Crystals that contain cadmium: density and volume per atom

The table lists the density and volume per atom of 19 crystals that contain cadmium, calculated with PBE in VASP. The mean atomic mass column is obtained from composition alone, not from the calculations.

```
crystal   structure  density (g/cm³)  mean atomic mass (u)  volume per atom (Å³)
Ta3Cd        P6/mmm             14.2                163.81                  19.1
CdMo         P4/mmm              9.7                104.18                  17.8
Cd2BiSb2     I4/mmm              7.9                135.46                  28.5
CdHg2Te3     P6_3mc              6.8                149.40                  36.7
Cd4Se        I4/mmm              6.6                105.72                  26.7
Cd4S          Im-3m              6.2                 96.34                  25.6
CdTe4         Im-3m              6.1                124.56                  33.7
Cd2HgSe3       P3m1              6.1                110.39                  30.2
MgCd3Se4      P-3m1              5.9                 84.68                  23.7
Zn2CdO3        P3m1              5.8                 48.53                  13.8
BeCd2Te3     Cmc2_1              5.5                102.77                  30.9
MgCd2Te3       Immm              5.3                105.32                  32.8
Zn3CdF4       Pm-3m              5.3                 48.07                  15.2
BeCd3S4       P-3m1              5.2                 59.31                  18.8
Be3CdTe4         P1              5.2                 81.23                  25.8
CdSe4        P2_1/c              4.7                 85.66                  30.4
KCdRu        P4/mmm              4.6                 84.19                  30.1
Zn2CdS3       I-4m2              4.3                 56.56                  22.0
Be2CdS         Fmmm              3.9                 40.62                  17.2
```

The density of Ta3Cd, 14.2 g/cm³, is the maximum of the set. The minimum, 3.9 g/cm³, belongs to Be2CdS. In most cases the mean atomic mass is higher where the density is higher.

Compared with CdSe4, Zn2CdO3 has a higher density (5.8 g/cm³ against 4.7 g/cm³), while its mean atomic mass is lower (48.53 u against 85.66 u). Density is the mean atomic mass divided by the volume per atom. For CdSe4 the volume per atom is 30.4 Å³, against 13.8 Å³ for Zn2CdO3, which makes CdSe4 less dense despite its heavier atoms. Zn3CdF4 and KCdRu also depart from the trend. Zn3CdF4 has the higher density (5.3 g/cm³ against 4.6 g/cm³), but its mean atomic mass is lower than that of KCdRu (48.07 u against 84.19 u). Although its atoms are heavier, KCdRu is less dense than Zn3CdF4 because each atom takes up more room (30.1 Å³ against 15.2 Å³). Density being the mean atomic mass over the volume per atom, the volume difference outweighs the mass difference. As PBE tends to overestimate volumes slightly, the calculated densities are expected to be slightly low.